### Computed work function and density of states near the Fermi level of films with (010) faces that contain silicon

The values in this table are work function and density of states near the Fermi level for 9 films with (010) faces that contain silicon, calculated in VASP at the LDA level. The atomic positions and cell shapes were taken from a prior PBE relaxation.

```
crystal,crystal structure,film,work function (eV),DOS within 0.2 eV of the Fermi level (states/eV per atom)
NiPdSi2(010),P2_1/m,6.8 Å,4.882,0.403
PdPtSi2(010),Pmc2_1,18.2 Å,5.081,0.417
HfPtSi2(010),Pmc2_1,20.4 Å,3.680,0.565
Ti2Al3Si(010),–,"12 Å, Si at the surface",4.159,0.568
TiPtSi2(010),Pmc2_1,18.7 Å,5.014,0.573
CoCuSiGe(010),Pmn2_1,11.3 Å,4.992,0.607
PtSi(010),Pnma,3.6 Å,5.166,0.628
ZrTiSi2(010),Pmc2_1,15.5 Å,3.983,0.653
WSiGe(010),Pmmn,8.1 Å,4.697,0.718
```

For these crystals, knowing the work function does not help much in guessing the density of states near the Fermi level. Of all the entries, WSiGe(010) comes out with the highest density of states near the Fermi level (0.718 states/eV per atom) and NiPdSi2(010) with the lowest (0.403 states/eV per atom).